**Calculated effective electron mass, minimum direct gap and effective hole mass for crystals that contain lead**

This file holds effective electron mass, minimum direct gap and effective hole mass for 8 crystals that contain lead. The values come from r2SCAN calculations run in the unnamed code. The crystal structures were relaxed with PBEsol before these calculations. The mean atomic mass is given by the formula of each crystal. It is not a result of the calculations.

| crystal | mean atomic mass (u) | electron mass (mₑ) | minimum direct gap (eV) | hole mass (mₑ) |
|---|---|---|---|---|
| MgPb6Se7 (R-3m) | 130 | 0.2 | 0.6 | 0.1 |
| Tl2Pb3O5F2 (I4/mmm) | 96 | 0.3 | 1.7 | 0.7 |
| SiGe2PbO8 (Cmm2) | 42 | 0.2 | 1.4 | 1.5 |
| Ba2PbAs2 (Cmc2_1) | 126 | 0.4 | 0.8 | 0.3 |
| RbTlPb2I6 (P4/mmm) | 147 | 0.2 | 1.7 | 0.2 |
| In2Pb3O5F2 (I4/mmm) | 81 | 0.5 | 2.6 | 0.8 |
| Ba2SnPbO6 (I4/m) | 70 | 0.3 | 0.8 | 1.4 |
| Hf2Pb3S7 (I4/mmm) | 100 | 0.3 | 1.5 | 0.9 |

The effective hole mass is largest for SiGe2PbO8 and smallest for MgPb6Se7. The values are 1.5 mₑ and 0.1 mₑ. Crystals with a higher mean atomic mass mostly have a smaller effective hole mass. There are exceptions. RbTlPb2I6 is an exception. Its mean atomic mass is higher than that of MgPb6Se7 (147 u against 130 u). Yet its effective hole mass is larger: 0.2 mₑ against 0.1 mₑ. These calculations do not show whether all of these crystals can be made. Some exist only on paper.